A computational survey of band gaps in crystals of space group R-3m that contain sulfur

Using PBEsol within Quantum ESPRESSO 7.5, we calculated the band gaps of 8 crystals of space group R-3m that contain sulfur. The results are collected in the table. The mean atomic mass requires no calculation and is obtained from the chemical formula.

```
crystal    mean atomic mass (u)  band gap (eV)
Bi4S3                       133          0.000
HgPb3S4                     119          0.484
CdPb3S4                     108          0.504
ZnPb3S4                     102          0.000
Sr4Se3S                      77          2.055
In2Ni3S2                     67          0.000
Ga2CS                        46          0.000
Mg2ZnCdS4                    44          1.226
```

Substitution down a single group, as in ZnPb3S4 0.000 eV, CdPb3S4 0.504 eV, HgPb3S4 0.484 eV, affects the band gap in a non-monotonic manner. The present results reveal no clear association between band gap and mean atomic mass.